Crystals of three elements and their calculated effective electron mass and band gap

The entries in the table are the effective electron mass and band gap of 7 crystals of three elements, computed with PBE in ABINIT. These calculations start from structures relaxed with PBEsol, not with the method used for the properties themselves. No calculation enters the mean atomic mass. It follows from the formula of each crystal.

```
crystal  structure  mean atomic mass (u)  electron mass (mₑ)  band gap (eV)
Na3BrO       Pm-3m                 32.97               0.301           1.99
AlInO3         R3c                 37.96               0.294           2.51
SrSnF4        R-3m                 47.05               0.618           3.52
AlInO3          R3                 37.96               0.281           2.44
MgCdTe2        R3m                 97.98               0.116           1.38
Mg2ZnO3       Immm                 27.00               0.301           2.88
GaAlP2         R3m                 39.66               0.264           0.70
```

There is a general tendency in the table for the effective electron mass to be larger when the band gap is larger. The trend does not hold for AlInO3 (R3c) and Na3BrO. With 2.51 eV, AlInO3 (R3c) has the larger band gap (against 1.99 eV for Na3BrO), but its effective electron mass is smaller: 0.294 mₑ against 0.301 mₑ. Of the crystals listed, SrSnF4 has the largest effective electron mass, 0.618 mₑ, and MgCdTe2 the smallest, 0.116 mₑ. With PBE, calculated band gaps tend to come out smaller than those found in measurements.